**Crystals of space group P6_3mc that contain tin: band gap and lattice parameter a**

This log entry collects the band gap and lattice parameter a of 11 crystals of space group P6_3mc that contain tin, calculated at the LDA level in GPAW.

| crystal | band gap (eV) | a (Å) |
|---|---|---|
| KSnSb | 0.2 | 4.314 |
| SnS2 | 0.8 | 3.625 |
| NaSnP | 0.5 | 3.828 |
| SnC | 1.1 | 3.520 |
| KSnBi | 0.0 | 4.429 |
| KSnAs | 0.4 | 4.058 |
| LuAuSn | 0.0 | 4.550 |
| NaSnN | 1.2 | 3.279 |
| KSnP | 0.8 | 3.928 |
| Ge3Sn | 0.0 | 4.126 |
| SnSe2 | 0.0 | 3.800 |

Crystals with a larger band gap tend to have a smaller lattice parameter a, though not in every case. Compared with SnSe2, KSnAs has a larger band gap, 0.4 eV against 0.0 eV, and nevertheless a larger lattice parameter a, 4.058 Å against 3.800 Å. The series KSnP 0.8 eV, KSnAs 0.4 eV, KSnSb 0.2 eV, KSnBi 0.0 eV changes one element down a group, and the band gap decreases at each step.